For 9 crystals of three elements I calculated the maximum zone-centre phonon frequency without LO shift, minimum optical phonon frequency and volume per atom with PET-OMat-S, using UPET 0.3.1. The results are in the table below.

| crystal | max. phonon at Γ, no LO shift (cm⁻¹) | min. optical phonon at Γ (cm⁻¹) | volume per atom (Å³) |
|---|---|---|---|
| Al2CdS4 (spinel) | 408 | 83.90 | 19.9 |
| Mn2AlAu (Pmmm) | 285 | 119.83 | 14.8 |
| Nb2Co3Ru (P6_3/mmc) | 343 | 55.04 | 13.4 |
| Ga5C3N (P6_3mc) | 662 | 47.93 | 12.5 |
| ZrV3O8 (P-4m2) | 644 | -278.39 | 12.3 |
| AlCo6Mo (P4/mmm) | 337 | 159.08 | 11.4 |
| Ta2AlC3 (Cmcm) | 700 | 110.41 | 10.8 |
| Ti7C2N5 (C2/m) | 651 | 180.15 | 9.8 |
| MgBe2N2 (P-3m1) | 793 | 311.97 | 7.7 |

Sorting by volume per atom puts the crystals roughly, but not exactly, in order of falling maximum zone-centre phonon frequency without LO shift. Al2CdS4 does not fit the trend. Compared with AlCo6Mo, its volume per atom is larger (19.9 Å³ against 11.4 Å³), while its maximum zone-centre phonon frequency without LO shift is higher (408 cm⁻¹ against 337 cm⁻¹). The highest maximum zone-centre phonon frequency without LO shift in the table belongs to MgBe2N2 (793 cm⁻¹), the lowest to Mn2AlAu (285 cm⁻¹). If you see a negative frequency in this table, read it as imaginary. It tells us that the structure is not stable in the form I computed.